# Point defects in crystals that contain antimony, outward shift of the neighbours, defect formation energy and maximum shift of a host atom

Here are outward shift of the neighbours, defect formation energy and maximum shift of a host atom for 17 point defects in crystals that contain antimony. All values come from MACE-MPA-0+D3(BJ) calculations run in MACE.

<table>
<tr><th>crystal</th><th>crystal structure</th><th>defect</th><th>mean outward shift of neighbours (Å)</th><th>defect formation energy (eV)</th><th>max. shift of a host atom (Å)</th></tr>
<tr><td>BiSb3Te6</td><td>R3m</td><td>Te-on-Sb antisite (site 2 of 3), cell of 30 atoms</td><td>0.0</td><td>0.63</td><td>0.06</td></tr>
<tr><td>Al4In4Sb5As3</td><td>R3m</td><td>As-on-Al antisite (next to 4 Sb), cell of 48 atoms</td><td>0.1</td><td>1.08</td><td>0.11</td></tr>
<tr><td>BiSbTeSe2</td><td>R3m</td><td>Bi-on-Sb antisite, cell of 35 atoms</td><td>0.1</td><td>−0.32</td><td>0.11</td></tr>
<tr><td>GeSb2Te2Se2</td><td>–</td><td>Ge-on-Sb antisite (next to 6 Te), sheet, cell of 28 atoms</td><td>−0.1</td><td>−0.13</td><td>0.13</td></tr>
<tr><td>In5Sb2As3</td><td>R3m</td><td>As-on-Sb antisite (site 1 of 2), cell of 30 atoms</td><td>−0.1</td><td>−0.36</td><td>0.14</td></tr>
<tr><td>Bi2Sb2Te3S3</td><td>R3m</td><td>Sb vacancy (site 2 of 2), cell of 29 atoms</td><td>0.0</td><td>1.40</td><td>0.15</td></tr>
<tr><td>In2SbAs</td><td>P3m1</td><td>Sb-on-As antisite, cell of 36 atoms</td><td>0.1</td><td>0.24</td><td>0.16</td></tr>
<tr><td>AlGa2SbP2</td><td>Imm2</td><td>Ga vacancy (next to 4 P), −2.25% biaxial strain in the (001) plane, cell of 29 atoms</td><td>−0.2</td><td>2.85</td><td>0.16</td></tr>
<tr><td>Al2In2SbAs3</td><td>R3m</td><td>In-on-Sb antisite, cell of 32 atoms</td><td>0.0</td><td>1.00</td><td>0.17</td></tr>
<tr><td>InSbTe2Se</td><td>R3m</td><td>Sb vacancy (site 1 of 2), cell of 29 atoms</td><td>0.0</td><td>1.42</td><td>0.34</td></tr>
<tr><td>AlIn3SbP3</td><td>R3m</td><td>Al vacancy, cell of 31 atoms</td><td>−0.1</td><td>3.23</td><td>0.43</td></tr>
<tr><td>TaSbO5</td><td>Amm2</td><td>O vacancy (next to 2 Sb), cell of 27 atoms</td><td>0.1</td><td>2.41</td><td>0.44</td></tr>
<tr><td>Al4SbAs3</td><td>P-43m</td><td>Sb vacancy, cell of 31 atoms</td><td>−0.6</td><td>2.50</td><td>0.57</td></tr>
<tr><td>AlInSbP</td><td>R3m</td><td>P vacancy, cell of 27 atoms</td><td>−0.4</td><td>1.97</td><td>0.57</td></tr>
<tr><td>SbOF</td><td>Pnma</td><td>Sb vacancy, cell of 23 atoms</td><td>0.3</td><td>5.12</td><td>0.95</td></tr>
<tr><td>SbPO4</td><td>P2_1/m</td><td>Sb vacancy, cell of 23 atoms</td><td>0.4</td><td>7.21</td><td>1.14</td></tr>
<tr><td>Sb2SeSI2</td><td>Pmn2_1</td><td>Sb vacancy (5-fold site), cell of 23 atoms</td><td>−0.5</td><td>2.41</td><td>2.16</td></tr>
</table>

There is a general tendency for a higher defect formation energy to come with a larger maximum shift of a host atom. The Te-on-Sb antisite in BiSb3Te6 and the As-on-Sb antisite in In5Sb2As3 don't fit this. The defect formation energy of the Te-on-Sb antisite in BiSb3Te6 is higher (0.63 eV vs. −0.36 eV), but its maximum shift of a host atom of 0.06 Å is smaller than the 0.14 Å of the As-on-Sb antisite in In5Sb2As3.

The Ga vacancy in AlGa2SbP2 and the P vacancy in AlInSbP are another exception: the Ga vacancy in AlGa2SbP2 has the higher defect formation energy (2.85 eV against 1.97 eV), yet its maximum shift of a host atom is smaller than that of the P vacancy in AlInSbP (0.16 Å against 0.57 Å). The Sb vacancy in Sb2SeSI2 comes out with the largest maximum shift of a host atom, 2.16 Å. The smallest maximum shift of a host atom belongs to the Te-on-Sb antisite in BiSb3Te6, at 0.06 Å. All defects here are neutral. Their energies refer to atoms exchanged with the pure elements.